**Calculated mean nearest-neighbour distance and band gap of crystals of space group R-3**

Here we collect the mean nearest-neighbour distance and band gap of 11 crystals of space group R-3. The values come from calculations with PBEsol, run in the unnamed plane-wave code. The formula alone gives the mean atomic mass. No calculation is needed for it.

```
crystal	mean nearest-neighbour distance (Å)	band gap (eV)	mean atomic mass (u)
MgTiO3	1.899	3.6	24.0
WTeO6	1.902	1.9	50.9
CaTiO3	1.956	3.7	27.2
SrTiO3	1.995	3.7	36.7
BaTiO3	2.043	3.6	46.6
Ba2ScBiO6	2.230	1.9	62.5
YCu3S3	2.351	1.2	53.7
InMo6S8	2.402	0.0	63.1
Zr3Au4	2.776	0.0	151.7
Y3Pt4	2.823	0.0	149.6
Y3Au4	2.875	0.0	150.7
```

Crystals with a higher mean atomic mass mostly have a larger mean nearest-neighbour distance as well. WTeO6 and SrTiO3 go against this trend. WTeO6 has the higher mean atomic mass of the two, 50.9 u against 36.7 u. Yet its mean nearest-neighbour distance is smaller: 1.902 Å against 1.995 Å. Along MgTiO3 1.899 Å, CaTiO3 1.956 Å, SrTiO3 1.995 Å, BaTiO3 2.043 Å, only one element is replaced, each time by the next one down its group. Each step raises the mean nearest-neighbour distance. In this table, the mean nearest-neighbour distance of Y3Au4 is the largest, at 2.875 Å. That of MgTiO3 is the smallest, at 1.899 Å.